**Calculated effective electron masses of crystals that contain gallium**

Here we compare 9 crystals that contain gallium in terms of their effective electron masses. The values were computed with r2SCAN+D3(BJ), using the unnamed plane-wave code. It should be kept in mind that the mean atomic mass follows from the formula alone and is not a computed result.

| crystal | structure | mean atomic mass (u) | electron mass (mₑ) |
|---|---|---|---|
| Ga8Se5S3 | P3m1 | 65.6 | 0.23 |
| YSc2GaN4 | I4/mmm | 38.1 | 0.34 |
| Ga3InSe4 | P3m1 | 80.0 | 0.14 |
| Al3Ga2As5 | R3m | 59.5 | 0.11 |
| GaIn3Se3S | Pm | 85.4 | 0.14 |
| GaInS2 | P6_3mc | 62.2 | 0.20 |
| GaBPN | P-6m2 | 31.4 | 0.25 |
| GaS | P6_3mc | 50.9 | 0.51 |
| GaAgO2 | R-3m | 52.4 | 0.35 |

On the whole, the mean atomic mass is lower in crystals whose effective electron mass is larger, although not in every case. One exception is Ga8Se5S3: its effective electron mass of 0.23 mₑ is larger than that of Al3Ga2As5 (0.11 mₑ), but its mean atomic mass, 65.6 u, is higher than the 59.5 u of Al3Ga2As5. Averaged over the 3 crystals that contain indium, the effective electron mass is 0.16 mₑ, compared with 0.30 mₑ for the remaining ones.